Calculations with PBE+U in VASP were made for 13 crystals of space group Fm-3m that contain fluorine, and the formation energy and lattice parameter a obtained from them are listed below. No calculation was needed for the mean atomic mass, which was obtained from the formula of each crystal. Such calculations left open whether all these crystals could be made. Some of them had never existed except on paper.

| crystal | formation energy (eV/atom) | a (Å) | mean atomic mass (u) |
|---|---|---|---|
| K2LiCrF6 | -3.16 | 8.12 | 25.11 |
| K2CoNiF6 | -2.68 | 8.18 | 30.98 |
| NiAg3F6 | -1.53 | 8.34 | 49.63 |
| NaCrIn2F6 | -2.61 | 8.59 | 41.86 |
| K2NiHgF6 | -2.44 | 8.65 | 45.15 |
| Rb2CrAgF6 | -2.75 | 8.80 | 44.48 |
| CrTlAu2F6 | -1.63 | 8.81 | 76.43 |
| Rb2KFeF6 | -2.96 | 9.03 | 37.99 |
| RbK2CrF6 | -3.06 | 9.13 | 32.96 |
| Rb3FeF6 | -2.92 | 9.24 | 42.62 |
| CsK2CrF6 | -3.02 | 9.42 | 37.71 |
| Cs3CrF6 | -3.09 | 9.59 | 56.47 |
| Cr3TlF10 | -2.49 | 10.91 | 39.31 |

The lattice parameter a ranged from 8.12 Å for K2LiCrF6 to 10.91 Å for Cr3TlF10. The lattice parameter a and the formation energy did not show any clear connection here.